**Calculated density, volume per atom and minimum direct gap of crystals of two elements**

The table below lists the density, volume per atom and minimum direct gap of 17 crystals of two elements, calculated with rVV10 in VASP 6.6.1.

| crystal | structure | density (g/cm³) | volume per atom (Å³) | minimum direct gap (eV) |
|---|---|---|---|---|
| PtS2 | P6_3mc | 7.2 | 19.830 | 0.911 |
| BiS2 | C2/m | 6.0 | 25.043 | 1.221 |
| GeTe | Pnma | 5.7 | 29.166 | 0.709 |
| Sb2Se3 | Pnma | 5.5 | 28.961 | 0.743 |
| GaSe | P6_3mc | 4.8 | 25.779 | 0.309 |
| InP | wurtzite | 4.5 | 26.740 | 0.261 |
| InS | P6_3/mmc | 4.5 | 27.080 | 0.297 |
| InS | R3m | 4.5 | 27.241 | 0.370 |
| SnS2 | R-3m | 4.3 | 23.593 | 1.194 |
| SnS2 | P6_3mc | 4.3 | 23.644 | 1.221 |
| ZnS | wurtzite | 4.0 | 20.357 | 1.814 |
| ZrS2 | P6_3mc | 3.7 | 23.342 | 1.444 |
| AlSe | P6_3mc | 3.4 | 25.817 | 1.540 |
| GeCl2 | CdI2 type | 3.1 | 25.772 | 2.520 |
| CrCl3 | R-3 | 3.0 | 22.184 | 1.940 |
| SO2 | Aea2 | 2.1 | 16.764 | 3.085 |
| Na2S | antifluorite | 1.9 | 23.020 | 2.305 |

Among these crystals, SO2 has the smallest volume per atom (16.764 Å³) and GeTe the largest (29.166 Å³). In most cases a crystal with a larger minimum direct gap than another has a smaller volume per atom. Not every pair follows this. For GeCl2 and PtS2 the minimum direct gap is 2.520 eV and 0.911 eV, and the volume per atom is 25.772 Å³ and 19.830 Å³, so GeCl2 has the larger minimum direct gap but the larger volume per atom.